## A table of transverse speed of sound, shear modulus and elastic constant C13 for crystals of space group R3 that contain oxygen

Using MACE-MPA-0 in MACE 0.3.16, we calculated the transverse speed of sound, shear modulus and elastic constant C13 of 9 crystals of space group R3 that contain oxygen, and the results are listed below.

| crystal | transverse speed of sound (km/s) | shear modulus (GPa) | C13 (GPa) |
|---|---|---|---|
| MgHfAl2O6 | 3.984 | 93.0 | 82.0 |
| LuScAl2O6 | 3.942 | 89.8 | 105.2 |
| Mg2HfTiO6 | 3.788 | 78.8 | 75.4 |
| ZnCuGe2O6 | 3.478 | 74.6 | 108.3 |
| LiCuIr2O6 | 2.459 | 53.9 | 152.2 |
| TiAlBi2O6 | 2.292 | 42.6 | 63.3 |
| ScFeBi2O6 | 2.388 | 42.6 | 53.9 |
| MgTeO | 1.437 | 10.8 | 44.1 |
| Cu3PO4F3 | 1.728 | 10.0 | 22.6 |

In most cases, the crystals with a higher transverse speed of sound also show a higher shear modulus. Exceptions exist. For Cu3PO4F3, the transverse speed of sound is 1.728 km/s and the shear modulus 10.0 GPa, for MgTeO they are 1.437 km/s and 10.8 GPa, so the transverse speed of sound of Cu3PO4F3 is higher while its shear modulus is lower.